Calculated mean nearest-neighbour distance and band gap of crystals of space group P2_1/m

Here we look at 6 crystals of space group P2_1/m. Their mean nearest-neighbour distance and band gap were calculated in VASP 6.6.1 with LAK, and the table below shows the results. Only the mean atomic mass stands apart here, as it is obtained from the formula and not from the calculations.

| crystal | mean nearest-neighbour distance (Å) | band gap (eV) | mean atomic mass (u) |
|---|---|---|---|
| MgSnO2 | 2.030 | 2.46 | 43.75 |
| GeSn2P4 | 2.433 | 0.00 | 61.99 |
| GeSn2N4 | 1.938 | 1.11 | 52.30 |
| PbSO3 | 1.745 | 3.84 | 57.45 |
| Si2GeN4 | 1.747 | 4.43 | 26.40 |
| Al2AsP | 2.381 | 0.96 | 39.96 |

On the whole, the mean nearest-neighbour distance falls as the band gap rises: where the band gap is larger, the mean nearest-neighbour distance is usually smaller. Contrary to this tendency, MgSnO2 has a larger band gap than GeSn2N4 (2.46 eV against 1.11 eV), while its mean nearest-neighbour distance is larger (2.030 Å against 1.938 Å). The mean nearest-neighbour distance is largest for GeSn2P4, at 2.433 Å, and smallest for PbSO3, at 1.745 Å.